Consider 15 films that contain cobalt. For each of them, density of states near the Fermi level and work function were calculated with PBEsol, using VASP 6.6.1, and the results are collected in the table.

```
crystal        crystal structure                     film  DOS within 0.2 eV of the Fermi level (states/eV per atom)  work function (eV)
CoSi2(110)              fluorite                   15.0 Å                                                       0.45                4.97
ZrCoBC(100)                    –  10 Å, Co at the surface                                                       0.51                4.42
CoNiSi2(100)              Pmn2_1                    6.3 Å                                                       0.51                4.81
LaCoSi(100)                    –   8 Å, Si at the surface                                                       0.57                3.06
Co3NiGe4(100)                  –  11 Å, Ni at the surface                                                       0.60                4.74
TiAlCoNi(110)               P4mm                    4.1 Å                                                       0.80                4.54
CoCu4(100)                  C2/m                    3.6 Å                                                       0.86                4.84
CoNiB2(100)               P2_1/m                    3.7 Å                                                       0.87                5.18
TiAl2Co2(110)               I4mm                    4.0 Å                                                       0.99                4.49
SrCo2Ge2(101)             I4/mmm                    3.7 Å                                                       1.05                4.63
Ta3Al2Co(110)                  –  12 Å, Co at the surface                                                       1.06                4.17
Fe2Co4Ni(100)                  –  10 Å, Co at the surface                                                       1.11                4.58
CoNiPd(11-20)                  –   8 Å, Pd at the surface                                                       1.22                4.63
TaCo2Mo(110)                Pmmm                    4.3 Å                                                       1.37                4.88
Co3Ru2(001)                    –   9 Å, Ru at the surface                                                       1.41                5.22
```

The density of states near the Fermi level ranges from 0.45 states/eV per atom for CoSi2(110) up to 1.41 states/eV per atom for Co3Ru2(001). Within this table, density of states near the Fermi level and work function show no clear relation.